For 13 crystals that contain silicon, we calculated the density, formation energy and mean nearest-neighbour distance with PBE, using GPAW. The results are collected in the table below. The mean atomic mass is not produced by the calculations but is fixed by the formula.

```
crystal                density (g/cm³)  mean atomic mass (u)  formation energy (eV/atom)  mean nearest-neighbour distance (Å)
W3MoSi8 (P2/m)                   8.816                  72.7                       -0.37                               2.6108
HfTi2MoSi4 (Pmm2)                6.434                  60.3                       -0.38                               2.5923
SiGe7Pb4 (P3m1)                  6.412                 113.8                        0.24                               2.5829
SiGe (P2/c)                      4.826                  50.4                        0.28                               2.5354
Ta2SiGe4Pb (P-42m)               6.890                 111.0                        0.66                               2.5224
Si5Ge5Pb2 (P3m1)                 5.060                  76.5                        0.21                               2.4850
Mg2Cu4SiSn (P-6m2)               5.930                  56.2                       -0.04                               2.4697
NiIrSi (half-Heusler)           10.832                  93.0                        0.02                               2.4038
HfCo2MoSi2 (Pmc2_1)              9.168                  74.7                       -0.69                               2.3986
NiSi2 (fluorite)                 4.710                  38.3                       -0.35                               2.3605
Si2Ge3Pb2C (Fmm2)                6.194                  87.6                        0.42                               2.2326
SiGe3Sn2N8 (Pm)                  5.165                  42.5                        0.03                               1.8565
TiSiO4 (P2)                      2.338                  23.3                       -2.84                               1.6905
```

Looking at the density, the largest value belongs to NiIrSi (10.832 g/cm³) and the smallest to TiSiO4 (2.338 g/cm³). Crystals with a higher density tend to have a higher mean atomic mass as well, though not necessarily without exceptions. The trend does not hold for HfCo2MoSi2 and SiGe7Pb4. Although the density of HfCo2MoSi2 is higher (9.168 g/cm³ versus 6.412 g/cm³), its mean atomic mass (74.7 u) is lower than that of SiGe7Pb4 (113.8 u). SiGe7Pb4 has heavier atoms than HfCo2MoSi2, yet it is less dense. The reason is the volume per atom, which is 29.46 Å³ for SiGe7Pb4 and 13.54 Å³ for HfCo2MoSi2. W3MoSi8 and Si2Ge3Pb2C form a further exception. At 8.816 g/cm³, W3MoSi8 has a higher density than Si2Ge3Pb2C, which reaches 6.194 g/cm³. Its mean atomic mass, however, is lower than that of Si2Ge3Pb2C, with 72.7 u against 87.6 u. The lower density of Si2Ge3Pb2C comes from its larger volume per atom. It has 23.47 Å³, compared with 13.69 Å³ for W3MoSi8, and this outweighs its heavier atoms. The mean density is 8.139 g/cm³ among the 3 entries that contain molybdenum and 5.836 g/cm³ among those that do not.

The densities here are likely slightly too low, since PBE usually gives volumes a little larger than measured.